The table below lists the densities of states near the Fermi level of 9 crystals that contain sulfur, calculated at the r2SCAN+D3(BJ) level with GPAW. Prior to these calculations, all structures were relaxed with PBE+D3(BJ). The column of mean atomic masses is derived from the formulas and is not a result of the calculations.

| crystal | structure | mean atomic mass (u) | DOS within 0.2 eV of the Fermi level (states/eV per atom) |
|---|---|---|---|
| GeSeS | P3m1 | 61.2 | 0.1 |
| ZnSiCS | R3m | 34.4 | 0.2 |
| GaCuSb2S5 | P3m1 | 59.7 | 0.2 |
| AuSbS2 | P4mm | 95.7 | 0.2 |
| SnTeS | P3m1 | 92.8 | 0.3 |
| GaS | NiAs type | 50.9 | 0.3 |
| CuS2 | Pnnm | 42.6 | 0.4 |
| GaCuTeS | Pm | 73.2 | 0.5 |
| GaAgSeS | R3m | 72.2 | 0.8 |

Comparing the density of states near the Fermi level with the mean atomic mass, we find no clear trend in this table. For the 4 crystals that contain gallium, the mean density of states near the Fermi level amounts to 0.5 states/eV per atom, whereas the other crystals have a mean of 0.2 states/eV per atom.

Some of these crystals exist only on paper, and calculations of this kind cannot show whether all of them can be made.